Using RPBE+D3(BJ) in the unnamed code, we computed the lattice parameter a and density of 10 crystals with the zinc-blende structure. The table summarizes these results.

```json
[
  {"crystal": "SiC", "a (Å)": 4.25, "density (g/cm³)": 3.5},
  {"crystal": "GaN", "a (Å)": 4.42, "density (g/cm³)": 6.4},
  {"crystal": "GaP", "a (Å)": 5.30, "density (g/cm³)": 4.5},
  {"crystal": "MgS", "a (Å)": 5.48, "density (g/cm³)": 2.3},
  {"crystal": "ZnSe", "a (Å)": 5.50, "density (g/cm³)": 5.8},
  {"crystal": "CuI", "a (Å)": 5.74, "density (g/cm³)": 6.7},
  {"crystal": "GaSb", "a (Å)": 5.90, "density (g/cm³)": 6.2},
  {"crystal": "HgSe", "a (Å)": 5.99, "density (g/cm³)": 8.6},
  {"crystal": "CdTe", "a (Å)": 6.28, "density (g/cm³)": 6.4},
  {"crystal": "HgTe", "a (Å)": 6.30, "density (g/cm³)": 8.7}
]
```

We observe a positive trend between the lattice parameter a and the density. Exceptions may occur. The trend does not hold for ZnSe and GaN. ZnSe has a lattice parameter a of 5.50 Å, which is larger than the 4.42 Å of GaN. Its density of 5.8 g/cm³ is still lower than the 6.4 g/cm³ of GaN.

HgTe has the highest density in the table, at 8.7 g/cm³. MgS has the lowest, at 2.3 g/cm³. Consider MgS and ZnSe. Their lattice parameters a are close (5.48 Å and 5.50 Å). Their densities are clearly different (2.3 g/cm³ and 5.8 g/cm³).